**Properties of crystals that contain phosphorus: effective hole mass and effective electron mass**

Calculations with PBE in VASP supplied the effective hole mass and effective electron mass shown below for 13 crystals that contain phosphorus.

| crystal | hole mass (mₑ) | electron mass (mₑ) |
|---|---|---|
| BaLa3P3S (P-6m2) | 0.4 | 1.0 |
| La2MgP2Te (P-6m2) | 0.5 | 0.8 |
| Li3PTe4 (I-42m) | 0.7 | 0.7 |
| AsPO4 (Cmcm) | 0.6 | 0.6 |
| Na3PSe4 (P-42_1c) | 0.8 | 0.6 |
| B2PN (Ima2) | 0.3 | 0.4 |
| Li4PH (I4_1/a) | 1.3 | 0.4 |
| Ba2NaLiP2 (P-62m) | 0.3 | 0.3 |
| Al12Sb2As9P (Pm) | 0.2 | 0.2 |
| AlGa5P6 (P3m1) | 0.3 | 0.2 |
| Zn3P2 (P4_2/nmc) | 0.2 | 0.1 |
| Li4CuAgP2 (R3m) | 0.2 | 0.1 |
| Ga5SbP4 (Imm2) | 0.3 | 0.1 |

Crystals with a larger effective hole mass tend to have a larger effective electron mass as well, although the relation is not strict. The tendency does not hold for Li4PH and BaLa3P3S. With an effective hole mass of 1.3 mₑ, Li4PH exceeds BaLa3P3S (0.4 mₑ), while its effective electron mass of 0.4 mₑ is smaller than the 1.0 mₑ of BaLa3P3S.